Elastic constant C12, elastic constant C11 and maximum zone-centre phonon frequency without LO shift across crystals of three elements

The following table covers 12 crystals of three elements and gives their elastic constant C12, elastic constant C11 and maximum zone-centre phonon frequency without LO shift as calculated with SevenNet-l3i5 in SevenNet 0.13.0. The formula alone sets the mean atomic mass, so this column is not a calculated result.

| crystal | C12 (GPa) | C11 (GPa) | max. phonon at Γ, no LO shift (cm⁻¹) | mean atomic mass (u) |
|---|---|---|---|---|
| TiSiO4 (R-3m) | 92.5 | 146 | 1133 | 23.32 |
| ZrTiC2 (P4/nmm) | 134.5 | 429 | 655 | 40.78 |
| TiNbN2 (P-6) | 193.0 | 321 | 623 | 42.20 |
| LaZn2B (P6_222) | 87.2 | 90 | 550 | 70.12 |
| TiNbO4 (P-4m2) | 232.7 | 275 | 568 | 34.13 |
| ZrAlIr4 (F-43m) | 250.5 | 304 | 248 | 147.85 |
| MgGeN2 (R-3m) | 148.4 | 342 | 653 | 31.24 |
| NiCu2Pb (Heusler) | 104.4 | 80 | 136 | 98.25 |
| EuSiN2 (P3m1) | 66.7 | 144 | 926 | 52.01 |
| HfCoAs (half-Heusler) | 124.8 | 143 | 219 | 104.12 |
| MgSiAs2 (I-42d) | 51.9 | 85 | 355 | 50.56 |
| Ta2NbC3 (P3) | 191.2 | 266 | 744 | 81.81 |

In general, where the elastic constant C11 is higher, the elastic constant C12 is higher too. The trend fails for ZrTiC2 against TiNbO4: ZrTiC2 leads in elastic constant C11 (429 GPa against 275 GPa), but its elastic constant C12 is lower (134.5 GPa against 232.7 GPa). At 250.5 GPa, the elastic constant C12 of ZrAlIr4 is the highest in the set. MgSiAs2 has the lowest, 51.9 GPa.